# The volume per atom and density of states near the Fermi level of crystals of space group P3m1 that contain nitrogen

The following data cover 10 crystals of space group P3m1 that contain nitrogen. Their volume per atom and density of states near the Fermi level were calculated with PBE+D3(BJ), using GPAW 26.7.0. The calculations do not indicate whether all the crystals can be prepared, and some have so far existed only on paper.

| crystal | volume per atom (Å³) | DOS within 0.2 eV of the Fermi level (states/eV per atom) |
|---|---|---|
| GaIn2As2N | 22.5 | 0.165 |
| InAgNF | 17.9 | 0.474 |
| YAgNF | 16.6 | 0.305 |
| AlAgNF | 15.6 | 0.469 |
| InPN2 | 13.8 | 0.219 |
| InB3P2N2 | 12.6 | 0.285 |
| AlB3P2N2 | 11.3 | 0.229 |
| AlB3SbN3 | 9.5 | 0.109 |
| AlB3AsN3 | 8.7 | 0.107 |
| AlB3PN3 | 8.2 | 0.094 |

Crystals with a larger volume per atom tend to have a higher density of states near the Fermi level as well. Compare GaIn2As2N with AlAgNF: the volume per atom is 22.5 Å³ for GaIn2As2N and 15.6 Å³ for AlAgNF, so larger for GaIn2As2N, whereas the density of states near the Fermi level of GaIn2As2N, 0.165 states/eV per atom, is lower than that of AlAgNF, 0.469 states/eV per atom. The values of volume per atom span the interval between AlB3PN3, with 8.2 Å³, and GaIn2As2N, with 22.5 Å³. Averaged over the 5 crystals that contain boron, the volume per atom is 10.1 Å³. For the others the mean is 17.3 Å³. Replacing one element by the next in its group raises the volume per atom each time: AlB3PN3 8.2 Å³, AlB3AsN3 8.7 Å³, AlB3SbN3 9.5 Å³.